# Calculated maximum zone-centre phonon frequency without LO shift, density and minimum optical phonon frequency for crystals of three elements

The table below lists the maximum zone-centre phonon frequency without LO shift, density and minimum optical phonon frequency of 9 crystals of three elements. I calculated all values with PET-OMAD-S in UPET.

| crystal | structure | max. phonon at Γ, no LO shift (cm⁻¹) | density (g/cm³) | min. optical phonon at Γ (cm⁻¹) |
|---|---|---|---|---|
| LiGaSi | half-Heusler | 356.4 | 3.5 | 273 |
| Al3AsP2 | P-3m1 | 329.8 | 3.6 | 96 |
| HfSi5N8 | I-4 | 949.1 | 4.9 | 80 |
| NaZnSb | P4/nmm | 186.1 | 4.9 | 31 |
| Li3MgCd4 | P-4m2 | 332.1 | 5.6 | 37 |
| ZnAl2Pd | Heusler | 240.1 | 6.5 | 65 |
| ZrAlAu | half-Heusler | 262.3 | 8.6 | 194 |
| Ag2W3O9 | P-3m1 | 863.9 | 8.7 | 65 |
| Ru2SiGe | P2_1 | 417.7 | 9.3 | 124 |

If I sort the table by density, Ru2SiGe comes out on top at 9.3 g/cm³ and LiGaSi at the bottom at 3.5 g/cm³. Here the maximum zone-centre phonon frequency without LO shift and the density appear to go their own ways.